In the following table, 6 crystals of three elements are compared by their Poisson's ratio, bulk modulus and mean nearest-neighbour distance, as calculated with PBEsol in VASP 6.6.1.

```
crystal   structure  Poisson's ratio  bulk modulus (GPa)  mean nearest-neighbour distance (Å)
TiNbC2       P4/mmm             0.20               295.5                                 2.19
CrGaCo2     Heusler             0.34               228.1                                 2.44
NbMo2Si6       C222             0.19               208.9                                 2.54
Hf3NbB8      P6/mmm             0.16               274.0                                 2.02
Ti2NbGe6       C222             0.19               139.0                                 2.65
MgHg2Te3       P3m1             0.36                39.7                                 2.81
```

Values of the bulk modulus extend from 295.5 GPa in the case of TiNbC2 to 39.7 GPa in the case of MgHg2Te3. Across the table, the mean nearest-neighbour distance is usually smaller where the bulk modulus is higher. Against this tendency, the mean nearest-neighbour distance of TiNbC2 is larger than that of Hf3NbB8, 2.19 Å as opposed to 2.02 Å, even though TiNbC2 has the higher bulk modulus of the two (295.5 GPa as opposed to 274.0 GPa).